## Results for crystals of space group Cmcm: band gaps

The table lists 10 crystals of space group Cmcm with their band gaps. We calculated these values with HSE06@PBE, using GPAW. The crystal structures were relaxed beforehand with rev-vdW-DF2. The calculations do not produce the mean atomic mass. We obtain it from the formula of each crystal.

| crystal | band gap (eV) | mean atomic mass (u) |
|---|---|---|
| KI | 4.48 | 83.0 |
| Pb3SO6 | 3.84 | 75.0 |
| Ge2O3 | 3.40 | 38.7 |
| Sn2O3 | 2.47 | 57.1 |
| AgCl | 1.81 | 71.7 |
| Pb2O3 | 1.62 | 92.5 |
| AlIn2N3 | 1.54 | 49.8 |
| InBr | 1.50 | 97.4 |
| Ge2SbS2I3 | 1.36 | 89.0 |
| Si2O3 | 1.14 | 20.8 |

The band gap spans from 1.14 eV for Si2O3 to 4.48 eV for KI. We find no clear trend between the mean atomic mass and the band gap. The series Si2O3 1.14 eV, Ge2O3 3.40 eV, Sn2O3 2.47 eV, Pb2O3 1.62 eV replaces one element by its heavier group neighbours. The band gap rises at some steps and falls at others.